Crystals that contain oxygen: density and volume per atom

This entry covers 12 crystals that contain oxygen. Their density and volume per atom come from SevenNet-l3i5 calculations run in SevenNet 0.13.0. Unlike the other columns, the mean atomic mass is not computed but simply read off from the formula.

| crystal | structure | mean atomic mass (u) | density (g/cm³) | volume per atom (Å³) |
|---|---|---|---|---|
| NaBe2BO3F2 | R32 | 15.3 | 2.310 | 11.01 |
| Si3GeO8 | P3 | 23.7 | 2.363 | 16.68 |
| SiGeO4 | P2 | 27.5 | 3.295 | 13.83 |
| Mg3FeO4 | Pm-3m | 24.1 | 4.069 | 9.83 |
| TiO2 | rutile | 26.6 | 4.131 | 10.70 |
| LaTiAsO6 | P312 | 39.7 | 5.101 | 12.94 |
| AlGaO3 | R32 | 28.9 | 5.121 | 9.38 |
| Sr2ZrRuO6 | Pmna | 46.4 | 5.702 | 13.50 |
| CrAgO2 | R-3m | 48.0 | 6.295 | 12.65 |
| Ba2ZrPbO6 | Fm-3m | 66.9 | 6.990 | 15.89 |
| ZrHf2TiO8 | C2/m | 52.0 | 6.996 | 12.34 |
| HfSiO4 | P-4m2 | 45.1 | 7.258 | 10.32 |

The density ranges from 2.310 g/cm³ for NaBe2BO3F2 up to 7.258 g/cm³ for HfSiO4. In general, where the density is higher, the mean atomic mass is higher too, with some exceptions.

HfSiO4 and CrAgO2 go against this: HfSiO4 has a density of 7.258 g/cm³ and CrAgO2 one of 6.295 g/cm³, but the mean atomic mass is 45.1 u for HfSiO4 and 48.0 u for CrAgO2, so that of HfSiO4 is lower. Although the atoms in CrAgO2 weigh more on average than those in HfSiO4, CrAgO2 has the lower density. Each atom in CrAgO2 occupies 12.65 Å³, compared with 10.32 Å³ in HfSiO4, and because density is mean atomic mass divided by volume per atom, the larger volume decides the matter. Averaged over the 3 crystals that contain zirconium, the density is 6.563 g/cm³. For the rest it is 4.438 g/cm³.